Below are 11 point defects in crystals that contain iridium, each with its density of states near the Fermi level and substitution energy as calculated with r2SCAN in GPAW.

| crystal | crystal structure | defect | DOS within 0.4 eV of the Fermi level (states/eV per atom) | substitution energy (eV) |
|---|---|---|---|---|
| TiNbIr2O8 | Cmmm | F-doped, cell of 24 atoms | 0.2 | -0.56 |
| Li2GaIr | F-43m | Zn-doped, cell of 32 atoms | 0.3 | 0.88 |
| Ir2P | antifluorite | Te-doped, cell of 24 atoms | 0.3 | 2.98 |
| Al4RhIr | P4/mmm | Ru-doped, cell of 24 atoms | 0.3 | 0.40 |
| AlIr | CsCl type | Pt-doped, cell of 32 atoms | 0.4 | 0.58 |
| Ta2NbIr | Heusler | W-doped, cell of 32 atoms | 0.5 | 0.41 |
| Ir3W | P6_3/mmc | Re-doped, cell of 24 atoms | 0.6 | 0.92 |
| PdIrGe | P4/nmm | Pb-doped, cell of 24 atoms | 0.6 | 1.53 |
| Y5Ir3 | P4/ncc | La-doped, cell of 32 atoms | 0.6 | 0.54 |
| HfIr3 | Cu3Au type | Zr-doped, cell of 32 atoms | 0.7 | 0.17 |
| ScIr2 | cubic Laves | Lu-doped, cell of 24 atoms | 0.7 | -0.17 |

Between the substitution energy and the density of states near the Fermi level there is no clear pattern here. The substitution energy ranges from -0.56 eV for F-doped TiNbIr2O8 up to 2.98 eV for Te-doped Ir2P.

The energies are for neutral defects, and the reference for added or removed atoms is the pure elements.